## Exercise on crystals of four elements: degree of spin polarisation near the Fermi level, density of states near the Fermi level and maximum atomic spin moment

We start from 6 crystals of four elements. For each of them the table gives the degree of spin polarisation near the Fermi level, density of states near the Fermi level and maximum atomic spin moment, calculated at the BLYP level with SIESTA 5.4.2. Each crystal structure was first relaxed with r2SCAN, and the calculations started from these geometries.

| crystal | structure | degree of spin polarisation (%) | DOS within 0.2 eV of the Fermi level (states/eV per atom) | max. spin moment of an atom (μB) |
|---|---|---|---|---|
| Co5IrWMo | Amm2 | 1.46 | 0.794 | 0.6 |
| MnPbPF | P4/nmm | 5.60 | 0.624 | 2.4 |
| Ba2WMoO6 | Fm-3m | 11.21 | 0.332 | 1.2 |
| FeRuSb2O6 | Cm | 35.51 | 0.572 | 3.8 |
| FeRuBi2O6 | Cm | 57.73 | 0.572 | 3.7 |
| Ti2FeRuO6 | Cm | 74.04 | 0.305 | 3.6 |

No crystal in the table exceeds FeRuSb2O6 in maximum atomic spin moment (3.8 μB), and none falls below Co5IrWMo (0.6 μB). Crystals with a higher degree of spin polarisation near the Fermi level mostly have a larger maximum atomic spin moment as well, although this is a tendency rather than a strict rule. The tendency does not hold for Ti2FeRuO6 and FeRuSb2O6. The degree of spin polarisation near the Fermi level of Ti2FeRuO6 is higher, 74.04 % against 35.51 %, but its maximum atomic spin moment, 3.6 μB, is smaller than that of FeRuSb2O6, 3.8 μB. Split the table into the 3 crystals that contain ruthenium and the rest. The mean maximum atomic spin moment is 3.7 μB in the first group and 1.4 μB in the second.